## Crystals that contain tellurium and their volume per atom, density and minimum direct gap

Below you'll find the volume per atom, density and minimum direct gap of 12 crystals that contain tellurium. Everything was calculated in VASP 6.6.1 at the PBE level. The mean atomic mass is fixed by the formula alone and isn't an output of the calculations.

| crystal | structure | volume per atom (Å³) | density (g/cm³) | mean atomic mass (u) | minimum direct gap (eV) |
|---|---|---|---|---|---|
| K4PbTeC | R3m | 44.7 | 2.7 | 72 | 1.160 |
| Ge2TeSe | R-3m | 24.9 | 5.9 | 88 | 0.290 |
| ZnCdTeSe | I-4m2 | 29.6 | 5.4 | 96 | 0.257 |
| ZnCd2Te3 | P6_3mc | 34.0 | 5.5 | 112 | 0.589 |
| Mg3CdHg2Te6 | Pm | 35.5 | 5.3 | 113 | 0.423 |
| RbInTe2 | I4/mcm | 38.7 | 4.9 | 114 | 1.339 |
| Te5Se | P2 | 34.0 | 5.8 | 119 | 0.279 |
| Cd3PbTe4 | R3m | 39.1 | 5.6 | 132 | 0.935 |
| OsTeSe | Pmn2_1 | 21.3 | 10.3 | 132 | 0.899 |
| Pb4Te2SeS | C2/m | 31.8 | 7.8 | 149 | 0.662 |
| Bi4AsTe4I | C2/m | 35.8 | 7.2 | 155 | 0.150 |
| YbPbTe2 | R-3m | 34.0 | 7.8 | 159 | 1.390 |

There's a general trend here: the higher the mean atomic mass, the higher the density, more or less. RbInTe2 and Ge2TeSe don't follow the trend. The mean atomic mass of RbInTe2 is 114 u, that of Ge2TeSe 88 u, yet RbInTe2 has the lower density: 4.9 g/cm³ against 5.9 g/cm³. So RbInTe2 has the heavier atoms and still the lower density. The reason is space: its atoms take up 38.7 Å³ each, against 24.9 Å³ for Ge2TeSe. Bi4AsTe4I and OsTeSe don't follow it either: Bi4AsTe4I has the higher mean atomic mass, 155 u to 132 u for OsTeSe, but a density of 7.2 g/cm³, which is lower than the 10.3 g/cm³ of OsTeSe. Compare the volumes per atom: 35.8 Å³ for Bi4AsTe4I and 21.3 Å³ for OsTeSe. That difference is the whole reason Bi4AsTe4I comes out less dense, even though its atoms weigh more. Of all the crystals listed, OsTeSe comes out with the highest density, 10.3 g/cm³, while K4PbTeC has the lowest, 2.7 g/cm³.